Crystals that contain oxygen: band gap, minimum optical phonon frequency and volume per atom

The table holds calculated band gap, minimum optical phonon frequency and volume per atom. It covers 10 crystals that contain oxygen. The method is r2SCAN, and the program is the unnamed code.

```
crystal                    band gap (eV)  min. optical phonon at Γ (cm⁻¹)  volume per atom (Å³)
LaWO4 (Cmmm)                        0.00                              -83                 14.45
In2O3 (C2/m)                        1.56                               46                 13.20
K2TaNbO6 (Fm-3m)                    2.24                             -139                 12.74
BaTi2PbO6 (Pmm2)                    2.36                              -58                 12.78
SrSiO3 (cubic perovskite)           3.77                              255                  9.79
CaZnC2O6 (R-3)                      4.80                              133                 10.70
SiGeO4 (F-43m)                      5.12                             -125                 18.70
Si2N2O (Cmc2_1)                     5.61                              185                 11.87
Li2O (antifluorite)                 5.77                              459                  7.97
SiO2 (rutile)                       6.51                              232                  7.79
```

The volumes per atom mostly run against the band gaps. A crystal with a larger band gap usually has a smaller volume per atom. Compare SiGeO4 with K2TaNbO6. The band gap of SiGeO4, 5.12 eV, is larger than the 2.24 eV of K2TaNbO6. The volume per atom of SiGeO4, 18.70 Å³, is larger than the 12.74 Å³ of K2TaNbO6. This goes against the tendency. The band gap ranges from 0.00 eV for LaWO4 to 6.51 eV for SiO2. For the 4 crystals that contain silicon, the band gap averages 5.25 eV. For all others it averages 2.79 eV. A negative value in the phonon table stands for an imaginary frequency. An imaginary frequency means the structure is not stable in this form. Some crystals in this set exist only on paper. Calculations of this kind cannot tell which ones can be made.